The following lattice parameter a and density of 11 crystals of space group I-42d that contain phosphorus were calculated with UPET 0.3.1 at the PET-MAD-S 1.6 level. The mean atomic mass is not a calculated result but follows from the formula.

```
crystal   a (Å)  mean atomic mass (u)  density (g/cm³)
ZnSiP2   5.3751                  38.9            3.407
SiPbP2   6.6510                  74.3            5.390
MgSiP2   5.7280                  28.6            2.263
BeSnP2   5.4123                  47.4            3.947
CdPbP2   6.0191                  95.4            5.864
ZnSnP2   5.6543                  61.5            4.505
CuPN2    4.4581                  30.6            5.327
AlInP2   5.6924                  50.9            3.689
ZnGeP2   5.4526                  50.0            4.153
CdSiP2   5.7033                  50.6            3.956
NaPN2    4.9616                  20.5            3.182
```

The lattice parameter a of SiPbP2, 6.6510 Å, is the largest lattice parameter a listed, while that of CuPN2, 4.4581 Å, is the smallest lattice parameter a. Crystals with a larger lattice parameter a mostly have a higher mean atomic mass as well, though not without exception. MgSiP2 and ZnGeP2 go against this tendency: MgSiP2 has the larger lattice parameter a (5.7280 Å against 5.4526 Å), yet its mean atomic mass is lower (28.6 u against 50.0 u). The comparison of CdSiP2 with ZnSnP2 gives one more exception. Although CdSiP2 has the larger lattice parameter a of the two, 5.7033 Å against 5.6543 Å, its mean atomic mass of 50.6 u is lower than the 61.5 u found for ZnSnP2. MgSiP2 and ZnSnP2 nearly match in lattice parameter a, at 5.7280 Å and 5.6543 Å, while their mean atomic masses of 28.6 u and 61.5 u are well apart.